**Band gap, ionisation energy and electron affinity of films with (100) faces**

For 10 films with (100) faces, the following table gives the band gap, ionisation energy and electron affinity as calculated with RPBE in GPAW. For the geometry, we relied on structures that had already been relaxed with PBE.

```
crystal	crystal structure	film	band gap (eV)	ionisation energy (eV)	electron affinity (eV)
TeO3(100)	Pnma	10.6 Å	0.41	8.3	7.905
GeSnO4(100)	Cmmm	13.1 Å	0.71	7.8	7.107
ZnSnO3(100)	C2/m	6.3 Å	0.72	6.1	5.338
CsNa2BO3(100)	–	9 Å, O at the surface	1.68	3.8	2.133
SnSiO4(100)	P-42_1m	9.1 Å	1.93	7.2	5.318
Zn2CdS3(100)	I-4m2	7.9 Å	2.09	5.9	3.846
Ga2O3(100)	C2/m	18.2 Å	2.10	6.9	4.768
Al3AsP2(100)	Pmn2_1	3.9 Å	2.21	5.8	3.638
TiO2(100)	–	9 Å, O at the surface	2.34	7.5	5.193
SiGeO4(100)	P2_1	4.4 Å	4.32	7.8	3.526
```

On the whole, crystals with a larger band gap have a smaller electron affinity, though not every pair follows this. Not every crystal fits, though. TiO2(100) has a larger band gap than CsNa2BO3(100) (2.34 eV against 1.68 eV), yet a larger electron affinity (5.193 eV against 2.133 eV).

The mean band gap is 1.12 eV among the 3 crystals that contain tin, compared with 2.16 eV among the rest. The band gap ranges from 0.41 eV for TeO3(100) up to 4.32 eV for SiGeO4(100).